## Crystals of two elements: maximum zone-centre phonon frequency without LO shift, elastic constant C11 and elastic constant C13

The table below lists the maximum zone-centre phonon frequency without LO shift, elastic constant C11 and elastic constant C13 of 20 crystals of two elements, as calculated with PET-MAD-S 1.6 in UPET 0.3.1. It should be noted that the mean atomic mass is taken from the formula rather than from the calculations.

```
crystal	structure	mean atomic mass (u)	max. phonon at Γ, no LO shift (cm⁻¹)	C11 (GPa)	C13 (GPa)
RbN3	P4/mmm	31.9	2161.50	28.97	13
Li5Sb	R32	26.1	379.33	29.24	12
Si5Pb3	P3m1	95.3	498.60	82.39	21
Ge3Pb	P6_3mc	106.3	254.45	84.72	30
ZrZn3	Fm-3m	71.8	204.99	123.36	72
MgAl7	R-3m	26.6	343.83	127.40	49
Nb7Mo	I4/mmm	93.3	197.39	140.88	92
Hf6Ta	I4/mmm	178.8	152.80	143.92	73
Sc4C3	R-3m	30.8	612.73	177.12	76
Ti4Al3	P6/mmm	38.9	489.38	218.69	58
V3Pd2	I4/mmm	73.1	329.25	228.51	140
SnO2	rutile	50.2	759.66	251.60	147
Nb4Cu3	P6/mmm	80.3	300.77	261.42	108
NbP	I4_1md	61.9	359.14	290.44	115
TiMo3	P4/mmm	83.9	266.95	296.53	100
Ta3W4	R3	182.6	165.46	307.43	137
Pt4Ru	I4/mmm	176.3	217.21	342.13	189
Ta3C2	P6_3/mmc	113.4	672.48	366.21	166
SiC	wurtzite	20.0	828.08	459.66	56
MoN	NiAs type	55.0	634.64	462.90	209
```

MoN is found to have the highest elastic constant C11 in the table (462.90 GPa), while RbN3 has the lowest (28.97 GPa). A higher elastic constant C13 tends to go with a higher elastic constant C11 in this table. An exception is found in V3Pd2 and SiC: V3Pd2 has the higher elastic constant C13 of the two (140 GPa against 56 GPa), yet its elastic constant C11 is lower than that of SiC (228.51 GPa against 459.66 GPa). For the 3 crystals that contain carbon, the mean elastic constant C11 is 334.33 GPa. For the remaining crystals it is 201.21 GPa.